Calculated density of states near the Fermi level and Fermi velocity of crystals of three elements

We calculated the density of states near the Fermi level and Fermi velocity of 7 crystals of three elements with LDA (VWN), using FLEUR MaX-R8.1, and collected the results in the table below. Before these calculations, all structures were relaxed with PBEsol. We list the mean atomic mass for reference. It is taken from the formula rather than computed.

```
crystal            DOS within 0.2 eV of the Fermi level (states/eV per atom)  mean Fermi velocity (×10⁵ m/s)  mean atomic mass (u)
CuAgSn2 (Pmm2)                                                           0.4                           9.184                102.21
In2CuAg (Pmm2)                                                           0.3                           9.673                100.26
ScInPd2 (Heusler)                                                        0.5                           6.426                 93.15
TiAlMo2 (P4/mmm)                                                         0.7                           3.883                 66.69
FeNi2Ge (P4/mmm)                                                         0.9                           1.801                 61.47
CoNiSi2 (P4/mmm)                                                         0.5                           4.213                 43.45
MgCoO2 (R-3m)                                                            0.7                           1.321                 28.81
```

Looking at the Fermi velocity, In2CuAg comes out on top with 9.673 ×10⁵ m/s, and MgCoO2 comes last with 1.321 ×10⁵ m/s. As a rule of thumb for this table, the higher the Fermi velocity, the lower the density of states near the Fermi level, although the trend is not strict. The trend does not hold for FeNi2Ge and MgCoO2. The Fermi velocity is 1.801 ×10⁵ m/s for FeNi2Ge and 1.321 ×10⁵ m/s for MgCoO2, while the density of states near the Fermi level is 0.9 states/eV per atom for FeNi2Ge, which is higher than the 0.7 states/eV per atom of MgCoO2.